**Crystals of space group Imma: density and volume per atom**

The table covers 14 crystals of space group Imma. Its columns give the density and volume per atom, as calculated with PBEsol in the unnamed plane-wave code. The mean atomic mass is not a calculated result. It follows from the chemical formula.

```json
[
  {"crystal": "MgH2", "mean atomic mass (u)": 9, "density (g/cm³)": 0.9, "volume per atom (Å³)": 16.7},
  {"crystal": "NaNbWO6", "mean atomic mass (u)": 44, "density (g/cm³)": 4.7, "volume per atom (Å³)": 15.4},
  {"crystal": "ZrSi2N4", "mean atomic mass (u)": 29, "density (g/cm³)": 4.8, "volume per atom (Å³)": 10.1},
  {"crystal": "KNbWO6", "mean atomic mass (u)": 46, "density (g/cm³)": 4.9, "volume per atom (Å³)": 15.4},
  {"crystal": "ScGaN2", "mean atomic mass (u)": 36, "density (g/cm³)": 5.7, "volume per atom (Å³)": 10.4},
  {"crystal": "LuScZr2O7", "mean atomic mass (u)": 47, "density (g/cm³)": 6.3, "volume per atom (Å³)": 12.2},
  {"crystal": "CsWSbO6", "mean atomic mass (u)": 59, "density (g/cm³)": 6.5, "volume per atom (Å³)": 15.3},
  {"crystal": "Ge2SnN4", "mean atomic mass (u)": 46, "density (g/cm³)": 6.9, "volume per atom (Å³)": 11.0},
  {"crystal": "TiMnCo", "mean atomic mass (u)": 54, "density (g/cm³)": 7.5, "volume per atom (Å³)": 12.0},
  {"crystal": "MnCo2Sn3", "mean atomic mass (u)": 88, "density (g/cm³)": 8.6, "volume per atom (Å³)": 17.0},
  {"crystal": "TiTaC", "mean atomic mass (u)": 80, "density (g/cm³)": 10.1, "volume per atom (Å³)": 13.2},
  {"crystal": "TiCoIr", "mean atomic mass (u)": 100, "density (g/cm³)": 12.2, "volume per atom (Å³)": 13.6},
  {"crystal": "MnCoIr", "mean atomic mass (u)": 102, "density (g/cm³)": 12.6, "volume per atom (Å³)": 13.4},
  {"crystal": "WMoN", "mean atomic mass (u)": 98, "density (g/cm³)": 13.6, "volume per atom (Å³)": 11.9}
]
```

No clear link between the volume per atom and the density appears in these data. The mean atomic mass in u, divided by the volume per atom in Å³, gives the density once multiplied by 1.6605. The result is in g/cm³. The 4 crystals that contain nitrogen have a mean volume per atom of 10.8 Å³. The others have a mean of 14.4 Å³.